## Table of bulk modulus, shear modulus, Poisson's ratio and elastic constant C13 for crystals of space group R-3m

The data set covers 13 crystals of space group R-3m. For each crystal it gives bulk modulus, shear modulus, Poisson's ratio and elastic constant C13, calculated with SevenNet-l3i5 using SevenNet 0.13.0.

| crystal | bulk modulus (GPa) | shear modulus (GPa) | Poisson's ratio | C13 (GPa) |
|---|---|---|---|---|
| Zr4GeO10 | 227.7 | 77 | 0.3483 | 195.2 |
| Hf2Sn3O10 | 158.2 | 56 | 0.3417 | 170.8 |
| Zr2CO | 199.6 | 79 | 0.3258 | 136.3 |
| Hf2CO | 199.5 | 74 | 0.3342 | 131.9 |
| MgZn4O5 | 167.5 | 63 | 0.3324 | 112.2 |
| LaTaS2O2 | 129.3 | 39 | 0.3629 | 96.0 |
| AlGa3Ag4O8 | 142.4 | 46 | 0.3542 | 81.4 |
| InAgO2 | 110.9 | 28 | 0.3821 | 78.5 |
| EuAgO2 | 90.8 | 22 | 0.3871 | 69.1 |
| CdPbSe2 | 58.3 | 21 | 0.3397 | 46.0 |
| InCd2N | 56.1 | 15 | 0.3796 | 42.9 |
| LiAlTe2 | 36.4 | 18 | 0.2909 | 20.4 |
| Cs4NbGaBr12 | 6.9 | 3 | 0.3051 | 4.1 |

The elastic constants C13 mostly follow the bulk moduli. A crystal with a higher bulk modulus usually has a higher elastic constant C13. Hf2CO and Hf2Sn3O10 are one exception to this. The bulk modulus of Hf2CO is higher (199.5 GPa against 158.2 GPa). Its elastic constant C13 is lower (131.9 GPa against 170.8 GPa). The 9 crystals that contain oxygen have a mean elastic constant C13 of 119.0 GPa. The others have a mean of 28.3 GPa. The elastic constant C13 ranges from 4.1 GPa for Cs4NbGaBr12 to 195.2 GPa for Zr4GeO10.